Computed surface energy and mean nearest-neighbour distance of films with (111) faces

We look at 15 films with (111) faces in this table. The surface energy and mean nearest-neighbour distance were calculated with PET-MAD-S 1.6, using UPET.

```
crystal,crystal structure,film,surface energy (J/m²),mean nearest-neighbour distance (Å)
Cr(111),bcc,4.1 Å,3.79,2.166
Fe(111),fcc,11.8 Å,2.87,2.334
VIr3(111),Cu3Au type,4.4 Å,2.64,2.494
ScIr3(111),Cu3Au type,6.7 Å,2.35,2.712
Ru(111),fcc,13.2 Å,2.32,2.605
Cu(111),fcc,8.2 Å,1.59,2.504
InPt3(111),Cu3Au type,9.2 Å,1.40,2.792
HgPt3(111),Cu3Au type,9.3 Å,1.15,2.791
CuAu3(111),Cu3Au type,6.9 Å,0.97,2.780
Ag(111),fcc,19.2 Å,0.92,2.904
Au(111),fcc,14.2 Å,0.83,2.926
ScIn3(111),Cu3Au type,5.1 Å,0.78,3.034
CdAu3(111),Cu3Au type,4.9 Å,0.74,2.945
InAg3(111),Cu3Au type,4.9 Å,0.71,2.961
YSn3(111),Cu3Au type,13.4 Å,0.45,3.154
```

In most cases a higher surface energy goes with a smaller mean nearest-neighbour distance. The tendency does not always hold. For ScIr3(111) the surface energy is 2.35 J/m², for Cu(111) it is 1.59 J/m². The mean nearest-neighbour distance of ScIr3(111) is 2.712 Å, which is larger than the 2.504 Å of Cu(111). The mean nearest-neighbour distance spans a range from 2.166 Å for Cr(111) to 3.154 Å for YSn3(111).